Volume per atom, net spin moment per atom outside the frozen 4f shells and formation energy for a set of crystals that contain holmium

The volume per atom, net spin moment per atom outside the frozen 4f shells and formation energy of 11 crystals that contain holmium are given in the table below. None of these values is measured: each was calculated with PBE+U in VASP.

| crystal | structure | volume per atom (Å³) | net moment per atom, without frozen 4f (μB) | formation energy (eV/atom) |
|---|---|---|---|---|
| Gd8Ho4Fe2Hg3 | I4/mmm | 27.6 | 3.4 | −0.17 |
| GdHoOs | Pnma | 24.4 | 2.4 | −0.17 |
| Eu3Ho5Ga3Fe | P6_3mc | 26.9 | 1.9 | −0.22 |
| EuHoNi8B2 | P6/mmm | 12.6 | 0.6 | −0.36 |
| EuHoGa6 | P6_3/mmc | 20.3 | 0.9 | −0.40 |
| EuHo2Se3S | Pnma | 26.5 | 1.0 | −2.25 |
| HoFe3B4O12 | R32 | 10.2 | 0.2 | −2.59 |
| HoCoO3 | Pnma | 10.4 | 0.0 | −2.67 |
| BaHoVO4 | Aem2 | 14.2 | 0.3 | −3.15 |
| HoCrSi2O7 | Cmme | 10.8 | 0.0 | −3.16 |
| RbHoFeF6 | Imma | 19.7 | 0.0 | −3.52 |

Of the crystals in the table, Gd8Ho4Fe2Hg3 has the largest volume per atom (27.6 Å³) and HoFe3B4O12 has the smallest volume per atom (10.2 Å³). Crystals whose volume per atom is larger mostly turn out to have a larger net spin moment per atom outside the frozen 4f shells as well.

HoCrSi2O7 and HoFe3B4O12 are a case where the tendency fails, since HoCrSi2O7 has the larger volume per atom (10.8 Å³ compared with 10.2 Å³) but a net spin moment per atom outside the frozen 4f shells that is smaller (0.0 μB compared with 0.2 μB). Averaged over the 4 crystals that contain oxygen, the volume per atom is 11.4 Å³, compared with 22.6 Å³ for the rest.